**Band gap and mean nearest-neighbour distance of crystals that contain aluminium**

For 14 crystals that contain aluminium, band gap and mean nearest-neighbour distance were calculated with LDA, using CP2K 2026.2. The table gives the results.

```
crystal	structure	band gap (eV)	mean nearest-neighbour distance (Å)
Al4Cu	I4/m	0.00	2.70
AlB2As3	P-3m1	0.00	2.07
ScAlInN3	P2_1	2.61	1.95
CrAlF5	Immm	0.00	1.80
AlGaP2N4	Pmm2	0.00	1.82
InAlSb2	P-4m2	0.62	2.69
Al2AsP	P2_1/m	0.34	2.36
AlBP2	P-6m2	0.00	2.10
AlGaPN	Pmm2	0.00	2.05
AlCu2Sn3	Fmm2	0.00	2.71
AlGaIn2SbAs3	Pm	0.00	2.52
AlGaAsN	Pmm2	0.00	2.08
ScAlO3	R32	4.37	1.94
AlB3P4	P-43m	0.86	2.04
```

In this table, mean nearest-neighbour distance and band gap show no clear relation. AlCu2Sn3 has the largest mean nearest-neighbour distance in the table, 2.71 Å. CrAlF5 has the smallest, 1.80 Å.

These results say nothing about whether each crystal can be made. A few exist only on paper.